We calculated Young's modulus, minimum direct gap, bulk modulus and minimum optical phonon frequency for 9 crystals that contain vanadium with PBE. The unnamed code was used for all runs. The results are listed below.

```
crystal       structure  Young's modulus (GPa)  minimum direct gap (eV)  bulk modulus (GPa)  min. optical phonon at Γ (cm⁻¹)
VCoSi      half-Heusler                 267.94                     1.06               192.6                              295
V2MnCoAs2           R3m                 215.15                     0.18               180.5                              142
V2MnCoBi2           R3m                  84.61                     0.27               131.9                               83
V3Bi3N8              Pm                  57.45                     0.78                44.0                               45
VAu3Se3S            R3m                  38.41                     0.71                32.2                               29
V2In4O7           P-3m1                  24.68                     0.82                31.6                              -26
Li2TaVO6            R-3                 240.02                     1.56               149.2                             -249
Sr4VAlO8           C2/m                 179.74                     1.34               120.5                             -330
Li2NbVO6            R-3                 242.20                     1.37               142.9                             -353
```

A larger minimum direct gap tends to go with a lower minimum optical phonon frequency. This is a tendency, not a strict rule. The tendency does not hold for VCoSi and VAu3Se3S. Here VCoSi has the larger minimum direct gap, 1.06 eV against 0.71 eV, but a higher minimum optical phonon frequency, 295 cm⁻¹ against 29 cm⁻¹. VCoSi has the highest minimum optical phonon frequency in the table, at 295 cm⁻¹. Li2NbVO6 has the lowest, at -353 cm⁻¹. The table lists phonon frequencies. A negative entry marks an imaginary frequency. Such a frequency shows that the structure is not stable in this form. These calculations do not tell us whether each crystal can be made. Some of them exist only on paper.